# Fermi velocity, volume per atom and formation energy of crystals of space group Amm2

The following 9 crystals of space group Amm2 are listed with their Fermi velocity, volume per atom and formation energy, as calculated with PBEsol in the program GPAW.

\begin{tabular}{lrrr}
\hline
crystal & mean Fermi velocity (×10⁵ m/s) & volume per atom (Å³) & formation energy (eV/atom) \\
\hline
Ta2CoCu & 1.889 & 14.3 & 0.0064 \\
ZrTiCu2 & 1.919 & 15.6 & -0.0680 \\
VMnC2 & 2.769 & 7.9 & 0.1785 \\
ScPt2W & 2.930 & 16.2 & -0.5813 \\
Ca2GaSb & 3.465 & 27.0 & -0.7252 \\
Au2BrCl & 3.666 & 21.0 & 0.0575 \\
MnWC2 & 3.939 & 9.0 & 0.5682 \\
Ca2GaPb & 4.390 & 28.3 & -0.5307 \\
CuPt & 4.540 & 14.2 & 0.0855 \\
\hline
\end{tabular}

The volume per atom ranges from 7.9 Å³ for VMnC2 to 28.3 Å³ for Ca2GaPb. On the whole, the crystals whose volume per atom is larger are those whose formation energy is lower. One counterexample is Au2BrCl, whose volume per atom of 21.0 Å³ is larger than that of ZrTiCu2 (15.6 Å³), although its formation energy, 0.0575 eV/atom, is higher than the −0.0680 eV/atom of ZrTiCu2.